**Calculated densities of states near the Fermi level of crystals of space group R-3m**

I used GPAW with PBEsol to calculate the densities of states near the Fermi level of 11 crystals of space group R-3m. The table collects the results. I had relaxed the crystal structures with PBE before these calculations. No calculation was needed for the mean atomic mass, since the formula fixes it.

```
crystal    DOS within 0.2 eV of the Fermi level (states/eV per atom)  mean atomic mass (u)
HfAlC2                                                           0.5                  57.4
Mg2BiBr                                                          0.1                  84.4
HfTaO4                                                           0.9                  70.6
HgSbSe2                                                          0.5                 120.1
TiVC2                                                            0.4                  30.7
Co3Cu3Sn2                                                        0.7                  75.6
TiNbC2                                                           0.3                  41.2
IrMo                                                             0.8                 144.1
In5Bi                                                            0.3                 130.5
TiTaC2                                                           0.3                  63.2
FePd                                                             0.9                  81.1
```

The density of states near the Fermi level and the mean atomic mass do not appear to be related in any clear way here. The 3 crystals that contain titanium have a mean density of states near the Fermi level of 0.3 states/eV per atom, the others one of 0.6 states/eV per atom.